Values of electron affinity and minimum direct gap in films with (0001) faces that contain germanium

Calculations with PBEsol in SIESTA 5.4.2 supplied the electron affinity and minimum direct gap of the 6 films with (0001) faces that contain germanium shown in the table.

| crystal | crystal structure | film | electron affinity (eV) | minimum direct gap (eV) |
|---|---|---|---|---|
| GeO2(0001) | P3_121 | 9.5 Å | 4.9 | 3.337 |
| Ge15P2N18(0001) | – | 8 Å, P at the surface | 4.7 | 0.985 |
| Ge15As2N18(0001) | – | 8 Å, As at the surface | 4.6 | 0.970 |
| Ge3N4(0001) | P6_3/m | 7.7 Å | 5.0 | 0.806 |
| Ge15Sb2N18(0001) | – | 8 Å, Sb at the surface | 4.3 | 0.724 |
| Ge(0001) | P6_3/mmc | 13.2 Å, H-capped | 4.1 | 0.220 |

The minimum direct gap ranges from 0.220 eV for Ge(0001) to 3.337 eV for GeO2(0001). Crystals with a larger minimum direct gap generally have a larger electron affinity as well. Ge15P2N18(0001) has a larger minimum direct gap than Ge3N4(0001) (0.985 eV against 0.806 eV), yet its electron affinity is smaller, at 4.7 eV against 5.0 eV.